**Crystals that contain yttrium: calculated maximum atomic spin moment and maximum atomic orbital moment**

I ran PBEsol+SOC calculations in VASP for 7 crystals that contain yttrium, and the table below gives the maximum atomic spin moment and maximum atomic orbital moment that came out of them. The crystal structures themselves had been relaxed beforehand with PBEsol. The mean atomic mass follows from the formula of each crystal and is not one of the calculated results.

```
crystal	mean atomic mass (u)	max. spin moment of an atom (μB)	max. orbital moment of an atom (μB)
Gd3YSc4O12 (Pm)	47	6.740	0.017
GdY3Sc4O12 (Pm)	40	6.739	0.017
GdYSc2O6 (Pmn2_1)	43	6.739	0.017
GdYCuO4 (Cmcm)	53	6.727	0.018
YFe2 (cubic Laves)	67	1.694	0.041
YCo2 (cubic Laves)	69	0.978	0.088
YFe2Ge2 (I4/mmm)	69	0.553	0.016
```

The maximum atomic spin moment tends to move opposite to the mean atomic mass, in the sense that crystals whose mean atomic mass is higher mostly have a smaller maximum atomic spin moment. An example that does not follow the pattern is Gd3YSc4O12, whose mean atomic mass of 47 u exceeds the 40 u of GdY3Sc4O12, while the maximum atomic spin moment of Gd3YSc4O12 (6.740 μB) is larger than that of GdY3Sc4O12 (6.739 μB). Of all the crystals in the table, Gd3YSc4O12 has the largest maximum atomic spin moment, at 6.740 μB, while YFe2Ge2 has the smallest, at 0.553 μB.